### Crystals that contain zirconium, computed density of states near the Fermi level, net spin moment per atom and degree of spin polarisation near the Fermi level

This table holds calculated density of states near the Fermi level, net spin moment per atom and degree of spin polarisation near the Fermi level for 8 crystals that contain zirconium. The calculations used PBEsol as implemented in Quantum ESPRESSO.

| crystal | structure | DOS within 0.2 eV of the Fermi level (states/eV per atom) | net moment per atom (μB) | degree of spin polarisation (%) |
|---|---|---|---|---|
| ZrTi2VN4 | P2/m | 0.45 | 0.073 | 1.66 |
| ZrHfCr2N4 | Pmm2 | 0.50 | 0.432 | 33.37 |
| ZrCrN2 | P-3m1 | 0.35 | 0.586 | 49.10 |
| Ba2ZrMoO6 | Fm-3m | 0.38 | 0.056 | 22.15 |
| ZrNbVN3 | Imm2 | 0.54 | 0.133 | 19.75 |
| BaSrZrVO6 | F-43m | 0.33 | 0.100 | 87.53 |
| BaZrFe2O6 | P4/mmm | 0.53 | 0.511 | 62.65 |
| ScZrMnCo | P4mm | 0.81 | 0.151 | 57.02 |

Sorting by the density of states near the Fermi level gives no recognizable order in the net spin moment per atom. ZrNbVN3 and BaZrFe2O6 have nearly the same density of states near the Fermi level (0.54 states/eV per atom and 0.53 states/eV per atom) but clearly different net spin moment per atom (0.133 μB and 0.511 μB).